**Crystals of three elements: calculated elastic constant C13, density and elastic constant C11**

For 11 crystals of three elements, the elastic constant C13, density and elastic constant C11 listed here were calculated with PET-MAD-S 1.6, using UPET. As for the mean atomic mass, it follows from the formula and involves no calculation.

```
crystal           mean atomic mass (u)  C13 (GPa)  density (g/cm³)  C11 (GPa)
Ge3SnSe8 (P-4)                   80.70       21.0              4.6      33.16
BaGe2P2 (I4/mmm)                 68.91       25.0              4.8      63.28
Li2HCl (R-3m)                    12.58        7.6              1.6      64.57
Li2GeN2 (I4/mmm)                 22.90       33.4              2.6      67.89
Ba3SeS2 (P-3m1)                  92.51       29.6              4.5      76.73
HgPbSe2 (P4/mmm)                141.43       29.4              8.8      84.25
Al2InAs3 (P3m1)                  65.59       33.8              4.4     114.37
Pd3Pb2As (R-3m)                 134.76       82.3             11.5     127.97
TaNbSi2 (R-3m)                   82.51      133.9              8.2     241.69
GeSnO4 (I4_1/a)                  42.56      127.7              6.8     397.32
HfMo3N4 (P-6m2)                  65.30      149.2             10.5     460.63
```

With 149.2 GPa, HfMo3N4 has the highest elastic constant C13 in the table, and Li2HCl has the lowest, at 7.6 GPa. Crystals with a higher elastic constant C13 mostly have a higher elastic constant C11 as well. For Li2GeN2, the elastic constant C13 of 33.4 GPa exceeds the 29.4 GPa of HgPbSe2, yet its elastic constant C11 is lower, 67.89 GPa against 84.25 GPa, contrary to the trend.